## The Poisson's ratio and density of crystals that contain germanium

For 9 crystals that contain germanium I calculated the Poisson's ratio and density with PBEsol, running the calculations in the unnamed code. The results are in the table that follows.

```
crystal,Poisson's ratio,density (g/cm³)
GeO2 (I-42d),0.231,3.60
Ca2Ge3O8 (C2/m),0.309,4.67
SiGe2Sn (P-4m2),0.238,4.92
SiGe6Sn5 (P31m),0.251,5.39
GaRu3Ge2 (P6/mmm),0.375,8.76
FeCo2Ge (Heusler),0.348,9.07
LaCuAuGe2 (I-4m2),0.325,9.52
Zr3Mn3Ir3SiGe2 (Imm2),0.339,11.42
IrGe (Pnma),0.351,14.25
```

A higher Poisson's ratio usually goes with a higher density here. Compare GaRu3Ge2 with Zr3Mn3Ir3SiGe2. Although GaRu3Ge2 has the higher Poisson's ratio, 0.375 against 0.339, its density of 8.76 g/cm³ is lower than that of Zr3Mn3Ir3SiGe2, 11.42 g/cm³. Compare FeCo2Ge with IrGe. With 0.348 and 0.351, the two are almost alike in Poisson's ratio, yet the density is 9.07 g/cm³ for FeCo2Ge and 14.25 g/cm³ for IrGe.